Crystals of space group I4/mmm: basal-plane product of resistivity and mean free path and density

The table lists the basal-plane product of resistivity and mean free path and density of 9 crystals of space group I4/mmm. All values were calculated with PBE in VASP.

| crystal | basal-plane product of resistivity and mean free path (×10⁻¹⁶ Ω m²) | density (g/cm³) |
|---|---|---|
| WSi2 | 54.385 | 9.714 |
| CuAuSn | 9.565 | 11.176 |
| Sc2Ge2B | 21.434 | 4.280 |
| LaAl4 | 14.583 | 3.846 |
| LaNi2Ge2 | 13.151 | 7.561 |
| YAu2P2 | 20.656 | 9.570 |
| LaNi2Si2 | 12.683 | 6.314 |
| LuNi2B2C | 9.526 | 8.496 |
| SrAl4 | 16.837 | 2.904 |

At one end of the basal-plane product of resistivity and mean free path column stands WSi2 with 54.385 ×10⁻¹⁶ Ω m². At the other end stands LuNi2B2C with 9.526 ×10⁻¹⁶ Ω m². Between the basal-plane product of resistivity and mean free path and the density, this table shows no clear connection.